# Crystals that contain scandium: mean nearest-neighbour distance and band gap

Calculated mean nearest-neighbour distance and band gap for 14 crystals that contain scandium are given in the table. The calculations used LDA as implemented in VASP. The mean atomic mass is not a result of the calculations. It follows directly from the formula.

| crystal | structure | mean atomic mass (u) | mean nearest-neighbour distance (Å) | band gap (eV) |
|---|---|---|---|---|
| ScZnAu6 | P4/mmm | 161.5 | 2.8490 | 0.000 |
| Sc2AlAg | Heusler | 56.2 | 2.9030 | 0.000 |
| ScHfInCo2 | Cmmm | 91.2 | 2.5605 | 0.000 |
| La2ScMo | Pmm2 | 104.7 | 2.9266 | 0.000 |
| YScN2 | P4/mmm | 40.5 | 2.3198 | 0.000 |
| ScSn2BiO6 | P4/mmm | 58.7 | 2.1650 | 0.000 |
| Sc3GaIn2N6 | C2/m | 43.2 | 2.1828 | 0.499 |
| Lu2ScGaS6 | P-6m2 | 65.7 | 2.4680 | 0.606 |
| Sc2GaN3 | Immm | 33.6 | 2.1508 | 0.700 |
| ScNbPb2O6 | P4/mmm | 64.8 | 2.1293 | 1.234 |
| ScAl2BN4 | P3m1 | 20.7 | 1.7793 | 1.951 |
| ScGa2N3 | I-4m2 | 37.7 | 1.9663 | 2.006 |
| Ba2ScGaO4F2 | I4/mmm | 49.1 | 2.1458 | 3.527 |
| LaScAl2O6 | R32 | 33.4 | 1.9429 | 3.745 |

The mean nearest-neighbour distance ranges from 1.7793 Å for ScAl2BN4 to 2.9266 Å for La2ScMo. Crystals with a larger mean nearest-neighbour distance tend to have a smaller band gap, although the trend is not strict.

This does not hold for Lu2ScGaS6 and ScSn2BiO6. Although the mean nearest-neighbour distance of Lu2ScGaS6 is larger (2.4680 Å compared with 2.1650 Å), its band gap is larger (0.606 eV compared with 0.000 eV). Ba2ScGaO4F2 and ScAl2BN4 do not follow the tendency either. For Ba2ScGaO4F2 the mean nearest-neighbour distance is larger (2.1458 Å, as opposed to 1.7793 Å for ScAl2BN4), whereas its band gap is larger, 3.527 eV compared with 1.951 eV. For Sc3GaIn2N6 the mean nearest-neighbour distance is 2.1828 Å, and for Ba2ScGaO4F2 it is 2.1458 Å, so the two are close. Their band gaps, however, are 0.499 eV and 3.527 eV. With LDA, calculated band gaps tend to be smaller than the measured values.